# Computed formation energy, minimum direct gap and basal-plane lattice thermal conductivity at 300 K: crystals of space group I-4

For this exercise we took 8 crystals of space group I-4 and calculated their formation energy, minimum direct gap and basal-plane lattice thermal conductivity at 300 K with r2SCAN, using the unnamed code. The results are in the table.

| crystal | formation energy (eV/atom) | minimum direct gap (eV) | basal-plane lattice thermal conductivity at 300 K (W/(m K)) |
|---|---|---|---|
| Zr2TiGeO8 | -3.1730 | 3.9 | 6.95 |
| ZrHfGe2O8 | -2.8156 | 4.9 | 12.81 |
| HfTiGe2O8 | -2.6294 | 3.1 | 7.07 |
| HfGe2SnO8 | -2.2769 | 3.2 | 8.32 |
| HfSnS4 | -0.9337 | 2.1 | 1.04 |
| Al2CuAgTe4 | -0.4261 | 1.6 | 4.00 |
| In2CuAgTe4 | -0.3669 | 0.4 | 3.51 |
| ZnAg2GeTe4 | -0.2207 | 0.4 | 1.51 |

Looking down the formation energy column, we found the largest value for ZnAg2GeTe4 (-0.2207 eV/atom) and the smallest for Zr2TiGeO8 (-3.1730 eV/atom). When we sorted the crystals by formation energy, the minimum direct gap mostly went the other way: where the formation energy was higher, the minimum direct gap was usually smaller.

The trend breaks for ZrHfGe2O8 and Zr2TiGeO8. Although the formation energy of ZrHfGe2O8 is higher (-2.8156 eV/atom, compared with -3.1730 eV/atom for Zr2TiGeO8), the minimum direct gap of ZrHfGe2O8 is larger (4.9 eV, compared with 3.9 eV). We split the table into two groups. The 4 crystals that contain oxygen had a mean formation energy of -2.7237 eV/atom, and the rest had a mean of -0.4869 eV/atom.

Whether all of these crystals can be made was not something these calculations revealed. Some of them are found only on paper.